This table covers 12 films that contain tellurium. The electron affinity, band gap and ionisation energy shown for each were calculated with HSE06, with VASP as the code. The crystal structures used here had been relaxed beforehand with PBE.

\begin{tabular}{lrrrrr}
\hline
crystal & crystal structure & film & electron affinity (eV) & band gap (eV) & ionisation energy (eV) \\
\hline
MgCdTe2(11-20) & R3m & 9.3 Å & 3.5 & 2.631 & 6.1 \\
Cd5Te3Se2(010) & Cm & 4.6 Å & 3.4 & 2.705 & 6.1 \\
Hg3TeSeS(11-20) & P3m1 & 4.5 Å & 3.9 & 1.943 & 5.9 \\
CdHgTeSe(11-20) & R3m & 6.8 Å & 4.0 & 1.771 & 5.8 \\
CdHg2Te2S(11-20) & P3m1 & 9.1 Å & 4.2 & 1.561 & 5.7 \\
ZnTe(110) & zinc blende & 10.9 Å & 3.2 & 2.498 & 5.7 \\
NaBiTeSe(11-20) & R3m & 4.4 Å & 2.9 & 2.425 & 5.4 \\
HgTe(110) & zinc blende & 14.1 Å & 4.6 & 0.769 & 5.4 \\
MgPbTeSe(11-20) & R3m & 6.4 Å & 3.7 & 1.295 & 5.0 \\
Pb3TeSeS(11-20) & P3m1 & 6.6 Å & 3.8 & 1.176 & 5.0 \\
Sc2GeTe3Se(100) & Imm2 & 8.7 Å & 3.9 & 1.087 & 5.0 \\
SnPbTe2(11-20) & R-3m & 4.6 Å & 3.5 & 1.386 & 4.9 \\
\hline
\end{tabular}

The largest band gap in the table belongs to Cd5Te3Se2(010) (2.705 eV), and the smallest to HgTe(110) (0.769 eV). As a rule of thumb for this table, the larger the band gap, the higher the ionisation energy, although the trend is not strict. For SnPbTe2(11-20) against HgTe(110) it works the other way: the larger band gap belongs to SnPbTe2(11-20) (1.386 eV against 0.769 eV), but the ionisation energy of SnPbTe2(11-20) is lower (4.9 eV against 5.4 eV). The 3 crystals that contain lead have a mean band gap of 1.286 eV, compared with 1.932 eV for the others.